The table below covers 17 crystals that contain oxygen. The density, band gap and volume per atom in it were calculated with PBE, using GPAW.

| crystal | structure | density (g/cm³) | band gap (eV) | volume per atom (Å³) |
|---|---|---|---|---|
| TiTaNb2O8 | Pm | 6.4 | 0.000 | 11.710 |
| HfV2O6 | C222 | 3.3 | 0.000 | 20.873 |
| Zr2AlAgO6 | P4/mmm | 5.2 | 0.000 | 13.320 |
| NbCuO3 | C2/m | 4.3 | 1.061 | 15.652 |
| TiGe3O8 | Immm | 5.4 | 1.610 | 10.030 |
| Zn2As2O7 | C2/m | 4.7 | 1.779 | 12.492 |
| Na6IBrO2 | P4/mmm | 3.1 | 1.929 | 20.432 |
| ZrSiGe2O8 | Immm | 5.3 | 2.028 | 10.238 |
| K2HgO2 | I4/mmm | 4.6 | 2.163 | 22.482 |
| BaO2 | I4/mmm | 5.4 | 2.249 | 17.221 |
| Zr3N2O3 | Cmc2_1 | 5.0 | 2.803 | 14.444 |
| SrZrO3 | Amm2 | 5.2 | 3.447 | 14.512 |
| Cs2Al2SO3 | R-3m | 3.9 | 3.484 | 21.123 |
| NaLuO2 | R-3m | 7.1 | 3.586 | 13.523 |
| MgGeO3 | R-3 | 4.8 | 3.644 | 10.104 |
| CaSc2SnO6 | R-3 | 4.3 | 3.889 | 13.457 |
| HfSiO4 | C2 | 3.2 | 4.537 | 23.732 |

So two crystals can match in volume per atom and still differ in band gap: HfV2O6 and Cs2Al2SO3 have 20.873 Å³ and 21.123 Å³, but 0.000 eV and 3.484 eV. Volume per atom and band gap don't seem to be connected in any clear way for these crystals. With PBE, volumes usually come out slightly larger than measured ones, which makes the densities slightly too low.